### Computed surface energy, mean nearest-neighbour distance and density of states near the Fermi level in a set of films that contain zirconium

Calculations with PBEsol in the unnamed code gave the surface energy, mean nearest-neighbour distance and density of states near the Fermi level of 8 films that contain zirconium, which are collected in the table.

| crystal | crystal structure | film | surface energy (J/m²) | mean nearest-neighbour distance (Å) | DOS within 0.2 eV of the Fermi level (states/eV per atom) |
|---|---|---|---|---|---|
| Zr2CN(110) | P4/mmm | 9.2 Å | 1.6 | 2.222 | 0.206 |
| ZrHfN2(110) | P4/mmm | 11.3 Å | 1.7 | 2.218 | 0.316 |
| ZrTi5N6(100) | C2/m | 6.4 Å | 1.7 | 2.079 | 0.367 |
| ZrTiN2(110) | P4/mmm | 4.4 Å | 1.5 | 2.110 | 0.524 |
| ZrTi2NbN4(11-20) | R3m | 6.1 Å | 2.8 | 2.028 | 0.529 |
| ZrVC2(10-10) | R-3m | 5.4 Å | 3.3 | 1.986 | 0.530 |
| Zr3O2(10-11) | R-3c | 9.2 Å | 1.9 | 2.172 | 0.589 |
| Zr2Ga(100) | I4/mcm | 13.2 Å | 2.2 | 2.742 | 0.964 |

The data show that a higher density of states near the Fermi level is usually found alongside a higher surface energy. Compared with ZrTiN2(110), ZrHfN2(110) has a higher surface energy, 1.7 J/m² against 1.5 J/m². Its density of states near the Fermi level, however, is lower: 0.316 states/eV per atom against 0.524 states/eV per atom.

Among these crystals the surface energy is highest for ZrVC2(10-10) (3.3 J/m²) and lowest for ZrTiN2(110) (1.5 J/m²). The mean surface energy is 1.9 J/m² among the 5 crystals that contain nitrogen and 2.5 J/m² among the remainder.